The values below are calculated, not measured. They give the elastic constant C33, longitudinal speed of sound, bulk modulus and Debye temperature of 9 crystals of space group P-6m2, from PET-OMAD-S runs in UPET.

```
crystal   C33 (GPa)  longitudinal speed of sound (km/s)  bulk modulus (GPa)  elastic Debye temperature (K)
Ta2NbN3       699.9                                 6.6                 309                         584.54
Mo2BAs        494.5                                 6.9                 222                         558.47
TaNb2CN2      669.5                                 7.1                 290                         610.24
Li6GaCu        63.2                                 4.0                  24                         266.97
TaMo2CN2      727.4                                 7.3                 338                         640.32
Na2ZrWS4      102.8                                 4.7                  68                         333.65
Ti2NCl        250.7                                 7.5                 141                         666.87
TiTaN2        663.8                                 7.0                 278                         624.00
Ru6WMo        571.1                                 6.1                 304                         451.91
```

TaMo2CN2 has the highest elastic constant C33 in the table, 727.4 GPa. Li6GaCu has the lowest, 63.2 GPa. The bulk modulus and the elastic constant C33 tend to rise together. A higher bulk modulus usually comes with a higher elastic constant C33. TaNb2CN2 and Ru6WMo are a counterexample. With 304 GPa against 290 GPa, Ru6WMo has the higher bulk modulus. But its elastic constant C33 is lower: 571.1 GPa, against 669.5 GPa for TaNb2CN2. The elastic constant C33 averages 690.1 GPa over the 4 crystals that contain tantalum. Over the other crystals it averages 296.5 GPa.